Crystals that contain zirconium, with computed formation energy and density

The table below lists the formation energy and density of 15 crystals that contain zirconium, as calculated with r2SCAN+D3(BJ) in VASP 6.6.1. The column of mean atomic masses was derived from the formulas, not from the calculations.

```
crystal,structure,mean atomic mass (u),formation energy (eV/atom),density (g/cm³)
ZrCl4,P2/c,46.60,-2.14,2.84
MgZrO3,P4mm,32.71,-3.09,3.89
Zr2Sn2SeS7,P3m1,60.27,-1.20,4.29
ZrTiSe3S3,Pm,59.02,-1.22,4.64
ZrSn3Se3S5,P1,70.38,-0.77,4.81
ZrSnSe3S,Pm,79.82,-1.01,5.19
Zr2TeSe2S,P3m1,83.34,-1.35,5.29
ZrHf3S8,R-3m,73.60,-1.88,5.36
ZrSe2,CdI2 type,83.06,-1.58,5.40
ZrTi2Te2Se4,C2/m,84.23,-1.22,5.59
ZrHfTi2Se8,P3m1,83.10,-1.42,5.85
Zr2Te3Se,Pm,107.37,-1.18,5.88
ZrTe5,Cmcm,121.54,-0.57,5.98
Zr2HfTaSe8,P2/m,97.80,-1.39,6.65
ZrHfTe2Se2,P-3m1,113.81,-1.27,6.77
```

On the whole, a higher density is accompanied by a higher mean atomic mass, though some exceptions occur. An exception to this is found in ZrSe2 and Zr2TeSe2S. The density of ZrSe2 is higher (5.40 g/cm³ against 5.29 g/cm³), yet its mean atomic mass is lower, at 83.06 u compared with 83.34 u. If the crystals that contain hafnium are taken separately, 4 in number, their mean density is found to be 6.16 g/cm³, compared with 4.89 g/cm³ for the remainder. The density ranges from 2.84 g/cm³ for ZrCl4 to 6.77 g/cm³ for ZrHfTe2Se2.

The calculations do not decide whether all the crystals can be made, and some of them have not been made at all.